Using UPET 0.3.1 with PET-OMat-S, shear modulus, density and longitudinal speed of sound were computed for 16 crystals of space group Fm-3m, and these values make up the table below. Keep in mind that the mean atomic mass follows from the formula alone.

```
crystal     shear modulus (GPa)  density (g/cm³)  mean atomic mass (u)  longitudinal speed of sound (km/s)
CaMnF6                       26              2.5                    26                               6.141
Na6MnCl8                     12              2.2                    32                               4.152
La2CrFeO6                    87              6.5                    48                               5.037
K2ReCl6                       5              3.1                    53                               2.452
MnFe3                        78              8.2                    56                               5.829
Fe3Ni                        61              8.2                    57                               5.441
CoNi7                        95              9.1                    59                               5.962
Ti3Mo                         2              6.1                    60                               4.602
Cu6Br3N                       6              6.0                    63                               3.212
K2ReBr6                       5              4.1                    83                               2.072
CsRbCd2Br6                   11              4.4                    92                               3.017
AlPd7                        42             10.6                    96                               4.523
Cs2CuPbBr6                    7              4.9                   102                               2.631
K2ReI6                        3              4.5                   114                               1.837
FeAu7                        14             17.1                   179                               3.007
AuPt7                        44             20.5                   195                               3.784
```

Reading down the column, CaMnF6 has the highest longitudinal speed of sound, 6.141 km/s, and K2ReI6 the lowest, 1.837 km/s. As a rule, though not without exceptions, a higher longitudinal speed of sound goes together with a higher shear modulus in this table. Compare Ti3Mo with FeAu7. With 4.602 km/s against 3.007 km/s, Ti3Mo has the higher longitudinal speed of sound, and still its shear modulus is lower: 2 GPa against 14 GPa.